Using GPAW at the PBEsol level, we have calculated the density of states near the Fermi level, density and refractive index at 589 nm of 6 crystals that contain copper. The results are collected in the table below.

```
crystal    structure  DOS within 0.2 eV of the Fermi level (states/eV per atom)  density (g/cm³)  refractive index at 589 nm
AlCuTe2          R3m                                                        0.1              5.3                       3.559
Mg2Cu2AsP      P-6m2                                                        0.1              4.8                       3.929
Ca2Cu2AsP      P-6m2                                                        0.2              4.6                       4.466
Ba2Cu2AsP      P-6m2                                                        0.2              6.0                       3.274
Cd2Cu2AsP      P-6m2                                                        0.3              7.3                       3.337
Cu5Sn            R32                                                        0.3              9.3                       1.629
```

The refractive index at 589 nm is highest for Ca2Cu2AsP, at 4.466, and lowest for Cu5Sn, at 1.629. The refractive index at 589 nm and the density broadly move in opposite directions: where the former is higher, the latter is usually lower. Cd2Cu2AsP and Ba2Cu2AsP run counter to this tendency. The refractive index at 589 nm of Cd2Cu2AsP (3.337) exceeds that of Ba2Cu2AsP (3.274), whereas the density of Cd2Cu2AsP (7.3 g/cm³) is higher than that of Ba2Cu2AsP (6.0 g/cm³).